For 6 crystals of three elements, the table gives the Poisson's ratio, volume per atom, transverse speed of sound and maximum zone-centre phonon frequency without LO shift as calculated with SevenNet-l3i5 in SevenNet 0.13.0.

```
crystal          Poisson's ratio  volume per atom (Å³)  transverse speed of sound (km/s)  max. phonon at Γ, no LO shift (cm⁻¹)
ZnGe2O5 (Cmcm)              0.34                11.194                               3.4                                   802
Ta3AlC (Pm-3m)              0.36                15.478                               2.4                                   542
NaCuF2 (P4/mmm)             0.40                12.104                               1.8                                   283
NbAlO4 (P2_1)               0.31                10.210                               4.2                                   784
TiTaAl4 (Amm2)              0.36                16.142                               2.6                                   347
Hf4ZnPt (C2/m)              0.40                19.836                               1.5                                   161
```

A higher maximum zone-centre phonon frequency without LO shift tends to go with a lower Poisson's ratio. Not all crystals follow this. ZnGe2O5 has a higher maximum zone-centre phonon frequency without LO shift than NbAlO4 (802 cm⁻¹ against 784 cm⁻¹) but a higher Poisson's ratio (0.34 against 0.31). ZnGe2O5 tops the table in maximum zone-centre phonon frequency without LO shift with 802 cm⁻¹, while Hf4ZnPt is at the bottom with 161 cm⁻¹.